# Table of effective electron mass and band gap for crystals of three elements

The table lists the effective electron mass and band gap of 11 crystals of three elements, calculated with PBE+D3 in CP2K. Structural relaxation had been carried out beforehand with PBE+D3(BJ), and those structures were used without change. The mean atomic mass column was determined from the composition alone and did not depend on the calculations.

<table>
<tr><th>crystal</th><th>structure</th><th>electron mass (mₑ)</th><th>mean atomic mass (u)</th><th>band gap (eV)</th></tr>
<tr><td>Sb4Te3S3</td><td>Cm</td><td>0.23</td><td>96.60</td><td>0.53</td></tr>
<tr><td>Sn4Se7S</td><td>Pm</td><td>0.28</td><td>88.31</td><td>0.39</td></tr>
<tr><td>Sn3Se5S</td><td>P3m1</td><td>0.27</td><td>87.01</td><td>0.42</td></tr>
<tr><td>GaAgBr4</td><td>C2/m</td><td>0.35</td><td>82.87</td><td>1.01</td></tr>
<tr><td>SbSBr</td><td>Pnma</td><td>0.36</td><td>77.91</td><td>1.60</td></tr>
<tr><td>Hg2GeO4</td><td>Fddd</td><td>0.44</td><td>76.83</td><td>0.90</td></tr>
<tr><td>Au2SO4</td><td>Fddd</td><td>0.79</td><td>70.00</td><td>0.94</td></tr>
<tr><td>Al3Ga5Se8</td><td>P3m1</td><td>0.48</td><td>66.33</td><td>1.00</td></tr>
<tr><td>ZnSnO2</td><td>P4mm</td><td>0.43</td><td>54.02</td><td>0.72</td></tr>
<tr><td>Mg2Br3Cl</td><td>P2/m</td><td>0.30</td><td>53.96</td><td>4.55</td></tr>
<tr><td>Na2SO4</td><td>Fddd</td><td>0.53</td><td>20.29</td><td>5.18</td></tr>
</table>

The mean atomic mass tended to be lower where the effective electron mass was larger, with some exceptions. An exception was Hg2GeO4, whose effective electron mass of 0.44 mₑ exceeded the 0.30 mₑ of Mg2Br3Cl, while its mean atomic mass of 76.83 u was higher than the 53.96 u of Mg2Br3Cl. Averaged over the 4 crystals that contain oxygen, the effective electron mass was 0.55 mₑ, whereas the average over the rest was 0.32 mₑ.